Calculated volume per atom, band gap and density of states near the Fermi level for crystals that contain sulfur

The volume per atom, band gap and density of states near the Fermi level shown here for 8 crystals that contain sulfur were obtained by calculation, with LDA as the method and CP2K as the program. It is usual for LDA to give band gaps that are smaller than those measured.

\begin{tabular}{lrrrr}
\hline
crystal & structure & volume per atom (Å³) & band gap (eV) & DOS within 0.2 eV of the Fermi level (states/eV per atom) \\
\hline
CdSn3S4 & Pm-3m & 22.1 & 0.00 & 0.16 \\
Cd4Se3S & P4/mmm & 21.3 & 0.00 & 0.28 \\
ZnSn3S4 & Pm-3m & 21.3 & 0.00 & 0.20 \\
MgCd2Sn2S5 & Imm2 & 20.5 & 0.00 & 0.14 \\
Ti2Se3S & P3m1 & 19.4 & 0.00 & 0.30 \\
Zn2SnSeS2 & Imm2 & 18.7 & 0.00 & 0.21 \\
VSnS4 & P2/m & 18.7 & 0.00 & 0.46 \\
Ni3S2 & R32 & 12.4 & 0.00 & 0.36 \\
\hline
\end{tabular}

On the whole, crystals with a higher density of states near the Fermi level have a smaller volume per atom, though there are exceptions. One exception is Cd4Se3S compared with MgCd2Sn2S5. Although the density of states near the Fermi level of Cd4Se3S is higher, at 0.28 states/eV per atom against 0.14 states/eV per atom, its volume per atom of 21.3 Å³ is larger than the 20.5 Å³ of MgCd2Sn2S5. The mean volume per atom is 21.3 Å³ for the 3 crystals that contain cadmium and 18.1 Å³ for all the others. The volume per atom spans from 12.4 Å³ for Ni3S2 up to 22.1 Å³ for CdSn3S4.